Calculated volume per atom and maximum atomic spin moment of crystals of space group P4/mmm

Calculations were carried out with VASP 6.6.1 at the PBE+U level for 10 crystals of space group P4/mmm. The volume per atom and maximum atomic spin moment obtained are listed below.

| crystal | volume per atom (Å³) | max. spin moment of an atom (μB) |
|---|---|---|
| Ba4VRuO8 | 15.49 | 1.0 |
| Sr4CrReO8 | 14.11 | 2.7 |
| Rb2ZnCoF6 | 14.69 | 2.8 |
| Sr2LuCr3O8 | 12.56 | 2.8 |
| Sr2LaCr3O8 | 13.24 | 2.8 |
| Ba2LaCr3O8 | 13.72 | 2.9 |
| Rb2MnCoF6 | 15.34 | 4.7 |
| SrEuAl2O5 | 12.24 | 6.7 |
| Eu3Al8GaRu3 | 18.89 | 6.7 |
| Eu2In8Co | 25.17 | 6.7 |

No systematic dependence of the maximum atomic spin moment on the volume per atom can be discerned from these data. When the crystals are divided according to whether they contain europium, mean maximum atomic spin moments of 6.7 μB (for the 3 that do) and 2.8 μB (for the others) are found. Although Ba4VRuO8 and Rb2MnCoF6 have almost equal volumes per atom (15.49 Å³ and 15.34 Å³), a clear difference in the maximum atomic spin moment is found, with 1.0 μB against 4.7 μB.